The table below lists the distance to the site's neighbours, gap between filled and empty levels and change in volume per atom of 19 point defects in crystals that contain oxygen, calculated with r2SCAN in the unnamed plane-wave code.

```
crystal     crystal structure                      defect  mean distance to neighbours (Å)  gap between filled and empty levels (eV)  change in volume (%)
Ca2SiO4                I4/mmm                       5% Se                            2.312                                       4.5                  8.52
Ba2LaNbO6                C2/m   S-doped, cell of 40 atoms                            2.492                                       3.3                  2.85
Ba2SnO4                I4/mmm  Si-doped, cell of 35 atoms                            1.864                                       3.3                 −3.25
TaGaO4                   P2/c  Se-doped, cell of 24 atoms                            2.393                                       2.3                  6.47
Ca2PtO4                  Pbam   S-doped, cell of 28 atoms                            2.270                                       1.2                  4.29
SrAl4O7                  C2/c   P-doped, cell of 24 atoms                            2.414                                       1.2                  3.59
MgZn3O4                    Cm  Sn-doped, cell of 48 atoms                            2.205                                       1.0                  2.03
Bi2SeO2                I4/mmm                      10% Ga                            1.895                                       1.0                 −0.60
Ba2LaRuO6                 R-3   S-doped, cell of 30 atoms                            2.345                                       0.9                  3.42
LiLa2FeO6                 R-3                     8.33% S                            2.269                                       0.6                  7.98
MnAlO3                    P-1  Sn-doped, cell of 30 atoms                            2.048                                       0.2                  2.52
Ta2O5                    C2/c  Cu-doped, cell of 42 atoms                            1.925                                       0.1                 −1.79
BiFeO3                    R3c  Sb-doped, cell of 40 atoms                            1.996                                       0.0                  2.39
In2O3                    R-3c  Zr-doped, cell of 30 atoms                            2.131                                       0.0                  1.34
Mg3Zn2CdO6               P31m  Cu-doped, cell of 36 atoms                            1.970                                       0.0                 −0.10
SrTiO3                 I4/mcm  Zn-doped, cell of 40 atoms                            2.012                                       0.0                  0.51
LaGaO3                   R-3c                     16.7% P                            2.501                                       0.0                 26.01
TiO2                 I4_1/amd                     2.78% H                            2.042                                       0.0                 −0.02
In2CdO4                spinel                      25% Mg                            2.120                                       0.0                 −3.55
```

For most of the crystals, a larger change in volume per atom goes together with a larger distance to the site's neighbours. Not all crystals follow this pattern. The change in volume per atom is larger for LiLa2FeO6 with 8.33% S (7.98 %) than for S-doped Ba2LaNbO6 (2.85 %), whereas the distance to the site's neighbours of LiLa2FeO6 with 8.33% S (2.269 Å) is smaller than that of S-doped Ba2LaNbO6 (2.492 Å). Sb-doped BiFeO3 and In2CdO4 with 25% Mg likewise do not follow the tendency. With 2.39 %, the change in volume per atom of Sb-doped BiFeO3 is larger than the −3.55 % of In2CdO4 with 25% Mg, but its distance to the site's neighbours (1.996 Å) is smaller than that of In2CdO4 with 25% Mg (2.120 Å). The 4 crystals that contain lanthanum have a mean distance to the site's neighbours of 2.402 Å, compared with 2.106 Å for the remainder. The distance to the site's neighbours ranges from 1.864 Å for Si-doped Ba2SnO4 to 2.501 Å for LaGaO3 with 16.7% P.